Crystals of space group R3m: calculated formation energies

For 10 crystals of space group R3m, the formation energies were calculated with rev-vdW-DF2. The program used was Quantum ESPRESSO. The table below shows the results. The column with the mean atomic mass was not calculated. It is obtained from the formula of each crystal.

```
crystal      mean atomic mass (u)  formation energy (eV/atom)
SiPbBiSb                      142                      0.2315
HgSbAs                        132                      0.0571
PbSb2Te2S2                    110                     -0.0953
Ga2Ge2Te5                     103                     -0.1542
SnSb2Te2S2                     97                     -0.2709
In3BiTe4Se2                   122                     -0.3019
PbBiSbSe4                     122                     -0.3568
Ga2SeS                         63                     -0.6558
ScBN2                          21                     -0.8312
MgPbS2                         74                     -0.9505
```

SiPbBiSb has the highest formation energy, 0.2315 eV/atom. MgPbS2 has the lowest, -0.9505 eV/atom. In general, the mean atomic mass is higher where the formation energy is higher, although there are exceptions. Ga2Ge2Te5 and PbBiSbSe4 do not follow this tendency. Ga2Ge2Te5 has the higher formation energy (-0.1542 eV/atom against -0.3568 eV/atom), but its mean atomic mass is lower (103 u against 122 u). Averaged over the 5 crystals that contain antimony, the formation energy is -0.0869 eV/atom. Averaged over the rest, it is -0.5787 eV/atom.

Some of these crystals exist only on paper. Calculations like these do not show which of them can be made.